### Comparing minimum optical phonon frequency and bulk modulus across crystals of space group P2_1/m

To get a feel for how such data can be read, we start from a table of 16 crystals of space group P2_1/m. Their minimum optical phonon frequency and bulk modulus were calculated with MACE-MPA-0 in MACE.

| crystal | min. optical phonon at Γ (cm⁻¹) | bulk modulus (GPa) |
|---|---|---|
| Hf2GeN4 | 74 | 95.2 |
| Ru2SiGe | 110 | 194.3 |
| Ni3PtGe4 | 63 | 122.8 |
| ZrTa3C4 | 98 | 355.1 |
| Ni3IrGe4 | 67 | 131.1 |
| ZrHfCoP | 87 | 140.8 |
| NiPtSiGe | 76 | 146.0 |
| NiPdGe2 | 82 | 114.1 |
| CoNiRu | 100 | 214.2 |
| FeCoB2 | 173 | 267.4 |
| Ti2NiPtSi2 | 97 | 179.2 |
| WMoO6 | −127 | 135.2 |
| TiTaSi2 | 107 | 170.7 |
| PdPtSi2 | 50 | 164.0 |
| MnMoS3 | 65 | 29.1 |
| CuAg | 47 | 99.2 |

Of all the crystals listed, FeCoB2 has the highest minimum optical phonon frequency (173 cm⁻¹) and WMoO6 the lowest (−127 cm⁻¹). There is a clear trend between the minimum optical phonon frequency and the bulk modulus. On the whole, the crystals with a higher minimum optical phonon frequency also show a higher bulk modulus.

The comparison of NiPdGe2 with PdPtSi2 goes against the trend. Although NiPdGe2 has the higher minimum optical phonon frequency of the two, 82 cm⁻¹ rather than 50 cm⁻¹, its bulk modulus is lower: 114.1 GPa against 164.0 GPa. Averaged over the 3 crystals that contain cobalt, the minimum optical phonon frequency is 120 cm⁻¹. For all the other crystals, the average is 62 cm⁻¹. Two crystals can be alike in one property and quite different in another. ZrTa3C4 and Ti2NiPtSi2 have nearly the same minimum optical phonon frequency, 98 cm⁻¹ and 97 cm⁻¹, but their bulk modulus differs clearly, at 355.1 GPa and 179.2 GPa.

Before moving on, check the sign of every phonon frequency in the table. A negative entry is the usual way of writing an imaginary frequency, and such a frequency means the structure is not stable in this form.